Below are maximum atomic spin moments of 19 crystals that contain cobalt, calculated with LDA using FLEUR. The calculations start from structures already relaxed with PBE. The mean atomic mass follows directly from each formula and is not a result of the calculations.

```
crystal     structure  max. spin moment of an atom (μB)  mean atomic mass (u)
La2AlCoO6      P4/mmm                             0.000                  46.0
GaInCo2Cu2      P-6m2                             0.929                  71.6
Li2CoCl4         Cmmm                             2.465                  30.7
Ta4Co2WMo      P4/mmm                             0.830                 140.2
MnFeCo2          Cmm2                             2.494                  57.2
MnCoPd2          Pmmm                             3.460                  81.7
Co2NiPdPt2       C2/m                             1.880                 112.2
Fe2CoNi          Cmcm                             2.626                  57.3
MnCo2Sb       Heusler                             3.314                  73.6
Al3FeCo4        Im-3m                             2.625                  46.6
Al2CoNi        P4/mmm                             0.000                  42.9
CoNiPdPt         Pmmm                             1.919                 104.8
Co9Rh2Ir        P-62m                             1.688                  77.4
Pr2Co2I      P6_3/mmc                             0.000                 105.3
MnFe2CoNi8       P4mm                             3.053                  57.9
CdCoO2         P4/mmm                             2.579                  50.8
YCoPb5         P4/mmm                             0.521                 169.1
CoAg          WC type                             1.752                  83.4
Al2CoPt        P4/mmm                             0.552                  77.0
```

In this table, mean atomic mass and maximum atomic spin moment show no clear relation. CoNiPdPt and Pr2Co2I have nearly the same mean atomic mass, 104.8 u and 105.3 u, but clearly different maximum atomic spin moments, 1.919 μB and 0.000 μB. For the 4 entries that contain manganese, the mean maximum atomic spin moment comes to 3.080 μB, while the rest come to 1.358 μB.

Whether each of these crystals can be made is not settled by such calculations, and some of them exist only on paper.